Entries: 9 crystals of space group P6_3/mmc that contain arsenic. Columns: lattice parameters a, as calculated with SevenNet-l3i5 in SevenNet. The mean atomic mass is not a calculated result. It follows from the formula.

```
crystal,mean atomic mass (u),a (Å)
Nb2AsC,68.19,3.34
KCuAs,59.19,4.14
Ni3As,62.75,5.08
Na3As,35.97,5.09
CaAgAs,74.29,4.51
NaBeAs,35.64,3.83
NiAs,66.81,4.12
NaCuAs,53.82,4.11
KZnAs,59.80,4.27
```

The lattice parameter a ranges from 3.34 Å for Nb2AsC to 5.09 Å for Na3As. The lattice parameter a and the mean atomic mass show no clear relation in this table.